Computed distance to the site's neighbours, density of states near the Fermi level and change in volume per atom of point defects in crystals that contain niobium

The table lists 8 point defects in crystals that contain niobium. For each, the distance to the site's neighbours, density of states near the Fermi level and change in volume per atom come from HSE12s calculations run in the unnamed code.

| crystal | crystal structure | defect | mean distance to neighbours (Å) | DOS within 0.4 eV of the Fermi level (states/eV per atom) | change in volume (%) |
|---|---|---|---|---|---|
| Nb2AlC | P6_3/mmc | 12.5% Cd | 3.01 | 0.3 | 1.2 |
| Nb | bcc | Lu-doped, cell of 32 atoms | 2.97 | 1.2 | 1.5 |
| Nb3Si | Pm-3n | Ge-doped, cell of 32 atoms | 2.87 | 0.9 | 0.4 |
| Nb3S4 | P6_3/m | Te-doped, cell of 28 atoms | 2.76 | 0.3 | 3.7 |
| Sr3NbAl2O9 | P-3m1 | 11.1% La | 2.68 | 0.3 | 0.0 |
| NbAlRu2 | Heusler | Si-doped, cell of 32 atoms | 2.62 | 0.2 | −0.6 |
| NbN | WC type | Fe-doped, cell of 36 atoms | 2.25 | 0.1 | −0.6 |
| BaNb4O6 | P4/mmm | Ta-doped, cell of 33 atoms | 2.06 | 0.2 | 0.0 |

There is a tendency for the change in volume per atom to be larger in crystals whose density of states near the Fermi level is higher. An exception is Ge-doped Nb3Si: its density of states near the Fermi level is higher than that of Te-doped Nb3S4 (0.9 states/eV per atom against 0.3 states/eV per atom), yet its change in volume per atom is smaller (0.4 % against 3.7 %).